Values of maximum shift of a host atom, gap between filled and empty levels and outward shift of the neighbours for point defects in crystals that contain platinum

Listed are 6 point defects in crystals that contain platinum with their maximum shift of a host atom, gap between filled and empty levels and outward shift of the neighbours, each calculated with PBE in GPAW.

```
crystal   crystal structure                                                                 defect  max. shift of a host atom (Å)  gap between filled and empty levels (eV)  mean outward shift of neighbours (Å)
PtSe2                     –                                    Pt vacancy, sheet, cell of 35 atoms                            0.7                                     0.453                                -0.096
Pt2TeSe3                  –               Te-on-Se antisite (site 1 of 3), sheet, cell of 24 atoms                            0.1                                     0.389                                -0.024
TiPtSi         half-Heusler                                    Ti-on-Pt antisite, cell of 24 atoms                            0.0                                     0.000                                 0.007
PtSiS                 P2_13                                           Si vacancy, cell of 23 atoms                            0.2                                     0.440                                 0.017
K2PtBr4              P4/mmm  Pt vacancy, +2.4% biaxial strain in the (001) plane, cell of 27 atoms                            0.4                                     0.000                                 0.434
CdPtF6                  R-3                                           Pt vacancy, cell of 31 atoms                            0.5                                     0.000                                 0.445
```

Where the outward shift of the neighbours is larger, the gap between filled and empty levels is mostly smaller. An exception is the Si vacancy in PtSiS: its outward shift of the neighbours is larger than that of the Te-on-Se antisite in Pt2TeSe3 (0.017 Å against -0.024 Å), yet its gap between filled and empty levels is larger (0.440 eV against 0.389 eV).